Using LAMMPS 22 Jul 2025 with EAM, the distance to the site's neighbours and change in volume per atom were calculated for 11 point defects in crystals that contain molybdenum, and the table below gives the values.

```
crystal	crystal structure	defect	mean distance to neighbours (Å)	change in volume (%)
TaWMo	I4mm	Zr-doped, cell of 27 atoms	2.982	0.587
TiMo7	Cmmm	Ta-doped, cell of 32 atoms	2.735	0.038
TaMo	Cmmm	6.25% Fe	2.734	-0.820
W3Mo2	I4/mmm	Ta-doped, cell of 25 atoms	2.742	0.436
TiTaMo2	Heusler	Mg-doped, cell of 32 atoms	2.817	0.655
W4Mo	R-3m	Ti-doped, cell of 35 atoms	2.747	0.283
Ta3WMo2	Amm2	12.5% Ag	3.000	0.772
TiTaMo6	P4/mmm	Zr-doped, cell of 32 atoms	2.788	0.620
NiMo	P4/mmm	25% W, +1.6% biaxial strain in the (001) plane	2.656	-0.951
W7Mo	P-4m2	7.14% Zr	3.010	1.384
W5Mo	Cmmm	10% Ta	2.753	0.904
```

W7Mo with 7.14% Zr has the largest change in volume per atom in the table, 1.384 %, and NiMo with 25% W the smallest change in volume per atom, −0.951 %. A tendency can be seen for the distance to the site's neighbours to be larger in crystals whose change in volume per atom is larger. Against this trend, W5Mo with 10% Ta has a larger change in volume per atom than Zr-doped TaWMo (0.904 % and 0.587 %), but a distance to the site's neighbours that is smaller, 2.753 Å as opposed to 2.982 Å.